### Crystals with the rock-salt structure and their mean nearest-neighbour distance, density and band gap

PBE+D3 calculations performed in SIESTA provide the mean nearest-neighbour distance, density and band gap of the 9 crystals with the rock-salt structure collected here. Of the quantities in the table, the mean atomic mass alone is fixed by the formula and is not a calculated result.

| crystal | mean atomic mass (u) | mean nearest-neighbour distance (Å) | density (g/cm³) | band gap (eV) |
|---|---|---|---|---|
| RbI | 106.2 | 3.7031 | 3.5 | 3.863 |
| BaS | 84.7 | 3.2022 | 4.3 | 2.326 |
| CsF | 76.0 | 3.0160 | 4.6 | 5.395 |
| LiI | 66.9 | 2.9806 | 4.2 | 4.358 |
| CaSe | 59.5 | 2.9584 | 3.8 | 2.194 |
| RbF | 52.2 | 2.8471 | 3.8 | 5.601 |
| CaO | 28.0 | 2.4024 | 3.4 | 3.618 |
| NaF | 21.0 | 2.3281 | 2.8 | 6.214 |
| LiF | 13.0 | 2.0116 | 2.6 | 9.018 |

With 3.7031 Å, RbI has the largest mean nearest-neighbour distance of all entries, whereas the mean nearest-neighbour distance of LiF, 2.0116 Å, is the smallest. Here the mean nearest-neighbour distance follows the mean atomic mass strictly: ordered by one, the crystals are also ordered by the other.